**Bulk modulus and formation energy of crystals of three elements**

The table lists the bulk modulus and formation energy of 8 crystals of three elements. All values were calculated with HSE06 in the unnamed plane-wave code.

```
crystal   structure  bulk modulus (GPa)  formation energy (eV/atom)
Ni6Cu2C       Fm-3m                 196                      0.1131
V6GeSn         Pm-3                 196                     −0.2736
AlGa2Co2      P-3m1                 157                     −0.0837
AgAsN2        I-42d                 147                      0.5659
TaNbAl6      P4/nmm                 139                     −0.4607
Zr2TeSe        Amm2                 114                     −1.1957
SrAuGe3        I4mm                  72                     −0.3876
CoPtBr6         R-3                  32                     −0.5439
```

The formation energy and the bulk modulus tend to rise together. There may be exceptions. Compare AgAsN2 with V6GeSn. AgAsN2 has a formation energy of 0.5659 eV/atom, V6GeSn one of −0.2736 eV/atom. Still, AgAsN2 has a lower bulk modulus, with 147 GPa against 196 GPa. No crystal in the table has a formation energy above that of AgAsN2, which is 0.5659 eV/atom. No crystal has one below that of Zr2TeSe, which is −1.1957 eV/atom.